We calculated the density and mean nearest-neighbour distance of 14 crystals of space group P6_3mc with PBEsol, using VASP. The results are collected in the table. The column for mean atomic mass came from the formula alone, not from the calculations.

```
crystal    mean atomic mass (u)  density (g/cm³)  mean nearest-neighbour distance (Å)
TiSnO4                       38             2.40                               1.8188
CuTe                         96             6.56                               2.5045
Hg3AsSe4I                   124             7.23                               2.5802
LiZnGe                       48             5.07                               2.5768
WMoB4                        54             9.88                               1.9321
In3As2P                      88             5.33                               2.5920
Cd4HgSe5                    105             6.11                               2.6407
CdCo2O3                      46             6.13                               1.9566
RePbO3                       88             9.28                               2.0630
YAuSn                       135             9.84                               2.8410
Si4GeC3                      28             3.65                               1.9705
NbMnFe4                      62             8.65                               2.4248
Al3As2P                      44             3.28                               2.4136
Ga3As2P                      65             4.96                               2.4014
```

As a tendency, a higher mean atomic mass went with a larger mean nearest-neighbour distance in this table. RePbO3 and LiZnGe went against the tendency. The mean atomic mass was higher for RePbO3 (88 u) than for LiZnGe (48 u), while the mean nearest-neighbour distance of RePbO3 (2.0630 Å) was smaller than that of LiZnGe (2.5768 Å). The mean nearest-neighbour distance ranged from 1.8188 Å for TiSnO4 to 2.8410 Å for YAuSn.